# Calculated values: bulk modulus and Young's modulus of crystals of four elements

Calculation setup: MACE-MPA-0+D3(BJ), code MACE. The table gives bulk modulus and Young's modulus for 10 crystals of four elements. The mean atomic mass is not a calculated result. It follows directly from the formula.

| crystal | structure | bulk modulus (GPa) | Young's modulus (GPa) | mean atomic mass (u) |
|---|---|---|---|---|
| LaTaGe2O8 | I-4m2 | 180.9 | 180.66 | 49.43 |
| MgAg2GeS4 | Ama2 | 59.5 | 35.79 | 55.11 |
| Li3TaNb2O9 | Cm | 140.7 | 75.41 | 35.44 |
| CaY4CdSe8 | F-43m | 47.0 | 22.54 | 81.42 |
| Mg4ZrGeO8 | I-4 | 88.9 | 78.72 | 27.79 |
| ZrHfTi2O8 | Pm | 45.7 | 60.80 | 41.12 |
| Ba2Ti3PbO9 | P-3m1 | 179.5 | 261.13 | 51.30 |
| Ba2CaTi3O9 | Cmmm | 182.9 | 254.42 | 40.16 |
| Cd3HgBr3Cl5 | Cm | 15.6 | 19.02 | 79.57 |
| Y2Sc3GaN6 | Cm | 168.3 | 265.34 | 38.87 |

- The highest Young's modulus in the table belongs to Y2Sc3GaN6 (265.34 GPa), the lowest to Cd3HgBr3Cl5 (19.02 GPa).
- As a rule, bulk modulus and Young's modulus go up together here: a higher bulk modulus mostly comes with a higher Young's modulus.
- LaTaGe2O8 goes against this: its bulk modulus is higher than that of Y2Sc3GaN6 (180.9 GPa against 168.3 GPa), yet its Young's modulus is lower (180.66 GPa against 265.34 GPa).
- 3 of the crystals contain titanium. Their mean Young's modulus is 192.12 GPa, compared with 96.78 GPa for the rest.